**Band gap and effective electron mass of crystals that contain oxygen**

I calculated the band gap and effective electron mass of 6 crystals that contain oxygen with LAK, running VASP 6.6.1, and set out the values in the table below. Before these calculations, I relaxed the structures with a different method, PBEsol. Note that only the mean atomic mass is not calculated here: it is determined by the formula.

| crystal | structure | band gap (eV) | electron mass (mₑ) | mean atomic mass (u) |
|---|---|---|---|---|
| Ba3Pb2O7 | I4/mmm | 0.8 | 0.3 | 78.20 |
| Ba2In2O5 | Ima2 | 1.6 | 0.3 | 64.92 |
| Ba3Zr2HfO9 | Cmmm | 4.0 | 0.5 | 61.13 |
| ZrHfO4 | P-4m2 | 5.0 | 0.9 | 55.62 |
| La2MgO4 | I4/mmm | 3.0 | 0.6 | 52.30 |
| KAgH2O2 | Pma2 | 1.8 | 0.5 | 30.16 |

On the whole, crystals with a larger band gap also have a larger effective electron mass, although the rule is not without exceptions. I note an exception in Ba3Zr2HfO9 and La2MgO4. Although Ba3Zr2HfO9 has a larger band gap (4.0 eV) than La2MgO4 (3.0 eV), its effective electron mass of 0.5 mₑ is smaller than the 0.6 mₑ found for La2MgO4.